# Band gaps of crystals of space group Pm

We calculate the band gaps of 15 crystals of space group Pm with RPBE+D3, running GPAW, and collect the results in this table. We take the crystal structures from relaxations carried out with PBEsol. The mean atomic mass column needs only the formula of each crystal, not a calculation. Band gaps calculated with RPBE+D3 usually come out smaller than measured ones. These results describe crystals that may or may not be made in practice, and some of them exist only on paper.

| crystal | mean atomic mass (u) | band gap (eV) |
|---|---|---|
| Bi2SbAs | 153.7 | 0.00 |
| GaInAs2 | 83.6 | 0.00 |
| SbAs3 | 86.6 | 0.00 |
| Cu4BiAs3S4 | 68.0 | 0.00 |
| GaSbAs2 | 85.3 | 0.00 |
| AlGa3BiAs3 | 83.7 | 0.00 |
| In2AsP | 83.9 | 0.24 |
| AlGaIn2As3P | 72.8 | 0.68 |
| Al3Ga2In3As6P2 | 67.3 | 0.94 |
| AlGa3As3P | 61.5 | 1.07 |
| GaAlAs2 | 61.6 | 1.08 |
| Ga2AsP | 61.3 | 1.22 |
| Al5Ga2InAs6P2 | 56.3 | 1.37 |
| Al3GaAs3P | 50.8 | 1.38 |
| Al2AsP | 40.0 | 1.39 |

- The series Al2AsP 1.39 eV, Ga2AsP 1.22 eV, In2AsP 0.24 eV replaces one element by the next one down its group, and the band gap drops at every step.
- A higher mean atomic mass generally goes with a smaller band gap in this table.
- Compare In2AsP with Cu4BiAs3S4: In2AsP has a higher mean atomic mass (83.9 u against 68.0 u), and still its band gap is larger (0.24 eV against 0.00 eV).
- The mean atomic mass hardly separates Cu4BiAs3S4 (68.0 u) from Al3Ga2In3As6P2 (67.3 u), yet their band gaps differ clearly, at 0.00 eV and 0.94 eV.